### Table of mean nearest-neighbour distance, lattice parameter c and lattice parameter b for crystals of space group Fmm2 that contain sulfur

The table lists mean nearest-neighbour distance, lattice parameter c and lattice parameter b for 8 crystals of space group Fmm2 that contain sulfur. All values were calculated with PET-OMat-S+D3(BJ) in UPET.

```
crystal,mean nearest-neighbour distance (Å),c (Å),b (Å)
Zn2Cd2Se3S,2.445,11.76,8.213
Mg2Hg2Se3S,2.523,11.74,8.525
Zn2Cd2SeS3,2.408,11.50,8.023
Mg2Hg2SeS3,2.485,11.46,8.334
Mg3ZnSe2S2,2.417,11.39,8.102
MgZn3Se2S2,2.384,11.15,7.922
CoCu2SnS4,2.276,10.58,7.580
Cu2WSe2S2,2.293,10.13,7.797
```

Here the mean nearest-neighbour distance and the lattice parameter b put the crystals in one and the same order.